# Density and volume per atom of crystals that contain hydrogen

For 18 crystals that contain hydrogen, the density and volume per atom were obtained from LDA calculations carried out with VASP, and the results are collected in the following table. The mean atomic mass is obtained from the formula, not from the computational results.

| crystal | mean atomic mass (u) | density (g/cm³) | volume per atom (Å³) |
|---|---|---|---|
| AlH4 (Pm-3m) | 6.2 | 1.38 | 7.45 |
| RbH (rock salt) | 43.2 | 2.96 | 24.27 |
| BH3 (P2_1/c) | 3.5 | 0.78 | 7.40 |
| LuH2 (fluorite) | 59.0 | 9.87 | 9.93 |
| NbH (Cmme) | 47.0 | 7.78 | 10.02 |
| Ti2H (Pn-3m) | 32.2 | 4.53 | 11.83 |
| MgH2 (fluorite) | 8.8 | 1.73 | 8.41 |
| CaHCl (P4/nmm) | 25.5 | 2.77 | 15.32 |
| AlH3 (R-3c) | 7.5 | 1.60 | 7.80 |
| SrHI (P4/nmm) | 71.8 | 5.08 | 23.49 |
| CsH (R-3m) | 67.0 | 3.99 | 27.84 |
| CoH (CsCl type) | 30.0 | 7.81 | 6.37 |
| CoH (rock salt) | 30.0 | 8.46 | 5.88 |
| CsH (rock salt) | 67.0 | 3.89 | 28.57 |
| ZrH3 (ReO3 type) | 23.6 | 2.81 | 13.91 |
| Sr2ZnHO6 (Fm-3m) | 33.8 | 5.48 | 10.23 |
| LiH (P-3m1) | 4.0 | 0.88 | 7.48 |
| NbH2 (fluorite) | 31.6 | 6.95 | 7.56 |

A larger volume per atom is usually accompanied by a higher mean atomic mass in this table. Not every pair follows the trend. CaHCl, whose volume per atom is larger than that of LuH2 (15.32 Å³ versus 9.93 Å³), has a mean atomic mass of 25.5 u, which is lower than the 59.0 u found for LuH2. With volumes per atom of 7.48 Å³ and 7.56 Å³, LiH and NbH2 are almost alike in this respect, whereas their mean atomic masses, 4.0 u and 31.6 u, are clearly apart. At the upper end of the range of volumes per atom stands CsH (rock salt) with 28.57 Å³, and at the lower end CoH (rock salt) with 5.88 Å³.